# Computed density, formation energy and lattice parameter a for crystals of space group I4/mcm that contain tin

All entries in the table come from PET-OMat-S calculations in UPET and give the density, formation energy and lattice parameter a of 8 crystals of space group I4/mcm that contain tin.

```
crystal  density (g/cm³)  formation energy (eV/atom)   a (Å)
KSn2Br5             4.14                       -1.17  8.4865
TiSn2               6.92                       -0.23  6.9408
RuSn2               9.33                       -0.13  6.4528
Fe5SnB2             7.63                       -0.09  5.5093
CoSn2               8.82                       -0.07  6.3839
MnSn2               8.36                       -0.04  6.6280
TaSn2              10.13                        0.01  7.0911
CuSn2               7.86                        0.01  6.8247
```

No clear trend connects density with lattice parameter a in this set. The largest lattice parameter a in the table belongs to KSn2Br5 (8.4865 Å), the smallest lattice parameter a to Fe5SnB2 (5.5093 Å).